This table gives calculated values of the density and density of states near the Fermi level for 17 crystals that contain hydrogen. The calculations used PBE as implemented in GPAW.

```
crystal   structure  density (g/cm³)  DOS within 0.2 eV of the Fermi level (states/eV per atom)
VHI        P6_3/mmc             4.17                                                        1.2
TiHI       P6_3/mmc             3.92                                                        1.0
TiFeH2         Pmma             5.61                                                        0.7
CoRuH3         Cmcm             7.79                                                        0.7
ZrHClO         Pmm2             4.18                                                        0.6
K2LiFeH6     P4/mmm             2.06                                                        0.5
VH2        fluorite             4.68                                                        0.5
Zr4H5         P-42m             5.79                                                        0.5
ScNbH2         Pmmm             5.02                                                        0.5
NbH2       fluorite             6.69                                                        0.3
CrHI       P6_3/mmc             4.24                                                        0.3
SnH2       fluorite             5.17                                                        0.2
ZnCuH4         Cmmm             4.11                                                        0.2
Li4RhH4        I4/m             2.76                                                        0.1
MgInHC       P4/mmm             4.90                                                        0.1
LiAgH3          R3c             4.09                                                        0.1
BaHfH6         R-3m             7.22                                                        0.1
```

The density does not follow the density of states near the Fermi level in any clear way for these crystals. The 3 crystals that contain lithium have a mean density of 2.97 g/cm³, compared with 5.25 g/cm³ for the others.